# The formation energy, density of states near the Fermi level and mean nearest-neighbour distance of crystals of space group P4/nmm

The table lists the formation energy, density of states near the Fermi level and mean nearest-neighbour distance of 14 crystals of space group P4/nmm, calculated with LDA in VASP. Unlike the other columns, the mean atomic mass needs no calculation. The formula gives it.

```json
[
  {"crystal": "LuNiBC", "formation energy (eV/atom)": -0.608, "DOS within 0.2 eV of the Fermi level (states/eV per atom)": 0.197, "mean atomic mass (u)": 64.1, "mean nearest-neighbour distance (Å)": 1.829},
  {"crystal": "TaSiSb", "formation energy (eV/atom)": -0.385, "DOS within 0.2 eV of the Fermi level (states/eV per atom)": 0.213, "mean atomic mass (u)": 110.3, "mean nearest-neighbour distance (Å)": 2.674},
  {"crystal": "TaSiP", "formation energy (eV/atom)": -0.716, "DOS within 0.2 eV of the Fermi level (states/eV per atom)": 0.229, "mean atomic mass (u)": 80.0, "mean nearest-neighbour distance (Å)": 2.527},
  {"crystal": "LaAuSb2", "formation energy (eV/atom)": -0.814, "DOS within 0.2 eV of the Fermi level (states/eV per atom)": 0.290, "mean atomic mass (u)": 144.8, "mean nearest-neighbour distance (Å)": 2.991},
  {"crystal": "Cu2Ge", "formation energy (eV/atom)": 0.024, "DOS within 0.2 eV of the Fermi level (states/eV per atom)": 0.326, "mean atomic mass (u)": 66.6, "mean nearest-neighbour distance (Å)": 2.428},
  {"crystal": "TaCrN", "formation energy (eV/atom)": -1.042, "DOS within 0.2 eV of the Fermi level (states/eV per atom)": 0.354, "mean atomic mass (u)": 82.3, "mean nearest-neighbour distance (Å)": 2.063},
  {"crystal": "LaNiBN", "formation energy (eV/atom)": -1.148, "DOS within 0.2 eV of the Fermi level (states/eV per atom)": 0.390, "mean atomic mass (u)": 55.6, "mean nearest-neighbour distance (Å)": 1.864},
  {"crystal": "LuFeAsO", "formation energy (eV/atom)": -2.116, "DOS within 0.2 eV of the Fermi level (states/eV per atom)": 0.465, "mean atomic mass (u)": 80.4, "mean nearest-neighbour distance (Å)": 2.211},
  {"crystal": "ZrPtGe2", "formation energy (eV/atom)": -0.722, "DOS within 0.2 eV of the Fermi level (states/eV per atom)": 0.477, "mean atomic mass (u)": 107.9, "mean nearest-neighbour distance (Å)": 2.681},
  {"crystal": "YFeAsO", "formation energy (eV/atom)": -2.084, "DOS within 0.2 eV of the Fermi level (states/eV per atom)": 0.482, "mean atomic mass (u)": 58.9, "mean nearest-neighbour distance (Å)": 2.240},
  {"crystal": "ScFeAsO", "formation energy (eV/atom)": -1.943, "DOS within 0.2 eV of the Fermi level (states/eV per atom)": 0.499, "mean atomic mass (u)": 47.9, "mean nearest-neighbour distance (Å)": 2.173},
  {"crystal": "ZrNiGe2", "formation energy (eV/atom)": -0.677, "DOS within 0.2 eV of the Fermi level (states/eV per atom)": 0.612, "mean atomic mass (u)": 73.8, "mean nearest-neighbour distance (Å)": 2.538},
  {"crystal": "TiV2N", "formation energy (eV/atom)": -1.115, "DOS within 0.2 eV of the Fermi level (states/eV per atom)": 0.753, "mean atomic mass (u)": 40.9, "mean nearest-neighbour distance (Å)": 2.089},
  {"crystal": "CdCoO2", "formation energy (eV/atom)": -0.887, "DOS within 0.2 eV of the Fermi level (states/eV per atom)": 0.986, "mean atomic mass (u)": 50.8, "mean nearest-neighbour distance (Å)": 2.035}
]
```

- For LaAuSb2 the mean nearest-neighbour distance is 2.991 Å. No crystal in the table goes above that. For LuNiBC it is 1.829 Å, and none goes below.
- The mean nearest-neighbour distance and the mean atomic mass tend to rise together in this table. A crystal with a larger mean nearest-neighbour distance will most often have a higher mean atomic mass. A few may break the pattern.
- Here is a case that breaks the rule. Cu2Ge has a mean nearest-neighbour distance of 2.428 Å, TaCrN one of 2.063 Å. So the mean nearest-neighbour distance is larger for Cu2Ge. Its mean atomic mass is 66.6 u, though, and that is lower than 82.3 u for TaCrN.